Runs with PBE in Quantum ESPRESSO 7.5 give the mean nearest-neighbour distance and band gap of 9 films that contain strontium shown below.

```
crystal            crystal structure                     film  mean nearest-neighbour distance (Å)  band gap (eV)
SrCaTeS(11-20)                   R3m                    4.4 Å                               2.7860            2.4
SrHg(110)                  CsCl type                    5.7 Å                               3.3197            0.0
SrCaBr4(11-20)                  R-3m                    7.8 Å                               3.0444            3.5
SrPbS2(001)                        –  12 Å, Pb at the surface                               2.8623            1.5
SrNi2Ge2(100)                 I4/mmm                    4.2 Å                               2.4559            0.0
SrZnPF(100)                   P4/nmm                    6.1 Å                               2.3878            0.8
SrCaCu2Sb2(11-20)              P-3m1                    9.0 Å                               2.7880            0.4
SrO(001)                           –  13 Å, Sr at the surface                               2.5337            2.4
BaSrF4(11-20)                   R-3m                    4.3 Å                               2.4474            5.7
```

The table shows no consistent connection between mean nearest-neighbour distance and band gap. Compare SrNi2Ge2(100) and BaSrF4(11-20). Their mean nearest-neighbour distances nearly match at 2.4559 Å and 2.4474 Å, while their band gaps stand clearly apart at 0.0 eV and 5.7 eV.